Here we have 13 crystals of space group R-3m, and for each of them the elastic constant C44, density and Poisson's ratio as calculated with PET-OMat-S. The calculations were run in UPET.

```
crystal   C44 (GPa)  density (g/cm³)  Poisson's ratio
NbMn          29.07            8.206            0.434
Ta2Nb3N5     148.55           10.729            0.388
RuMoN2       138.34            9.508            0.350
Nb7Fe6        52.24            8.503            0.341
Ni2PtSi4      72.99            7.254            0.336
CoCu4         47.10            8.970            0.334
TaCrN2       151.35           11.211            0.327
CdPbSe2       23.85            7.410            0.321
AlCoNi2       71.68            7.284            0.308
Li5Zr2        12.08            2.664            0.298
Ta2Co9Mo     104.10           11.562            0.277
PrY           17.56            5.594            0.275
NaAsSe2       21.47            4.482            0.252
```

The highest density in the table belongs to Ta2Co9Mo, at 11.562 g/cm³, and the lowest to Li5Zr2, at 2.664 g/cm³. The density and the elastic constant C44 tend to move together. A higher density usually comes with a higher elastic constant C44, but not in every case. The tendency does not always hold. For NbMn the density is 8.206 g/cm³, for Ni2PtSi4 it is 7.254 g/cm³. The elastic constant C44 of NbMn is 29.07 GPa, which is lower than the 72.99 GPa of Ni2PtSi4.